# A table of density of states near the Fermi level, density and mean nearest-neighbour distance for crystals of three elements

The table lists density of states near the Fermi level, density and mean nearest-neighbour distance for 15 crystals of three elements. All values were obtained from r2SCAN calculations in VASP.

```
crystal   structure  DOS within 0.2 eV of the Fermi level (states/eV per atom)  density (g/cm³)  mean nearest-neighbour distance (Å)
HfTaCu2       P-6m2                                                      0.803             12.6                                2.793
Sr2AlPd2       Fdd2                                                      0.513              5.6                                2.794
B2SbN           R3m                                                      0.168              5.4                                1.787
AlAgSe2         R3m                                                      0.087              4.8                                2.414
Mn4Al5Ni     P4/mmm                                                      0.466              5.2                                2.589
Cu3AuSn4      P-3m1                                                      0.311              9.1                                2.620
TiPdSi2      P2_1/m                                                      0.290              5.8                                2.426
LaGa5Co      P4/mmm                                                      0.324              7.0                                2.651
MgAuPd6      P4/mmm                                                      0.972             11.6                                2.774
Ti5CN4         C2/m                                                      0.348              5.3                                2.109
Si3GeC6          Cm                                                      0.083              3.9                                1.722
LaFeGe3        I4mm                                                      0.483              7.3                                2.467
Cu2AuSn       P-6m2                                                      0.408             10.4                                2.538
Dy2NiIr     Heusler                                                      3.555             12.4                                2.925
Al3Cu2Pt     P4/mmm                                                      0.251              8.3                                2.594
```

Among all entries, HfTaCu2 has the highest density at 12.6 g/cm³, while Si3GeC6 has the lowest at 3.9 g/cm³. Crystals with a higher density tend to have a larger mean nearest-neighbour distance as well. For Cu2AuSn and Sr2AlPd2, the trend is reversed: 10.4 g/cm³ against 5.6 g/cm³ in density, but 2.538 Å against 2.794 Å in mean nearest-neighbour distance, so the mean nearest-neighbour distance of Cu2AuSn is smaller. Among the 3 crystals that contain gold, the mean density is 10.4 g/cm³. For all others it is 7.0 g/cm³.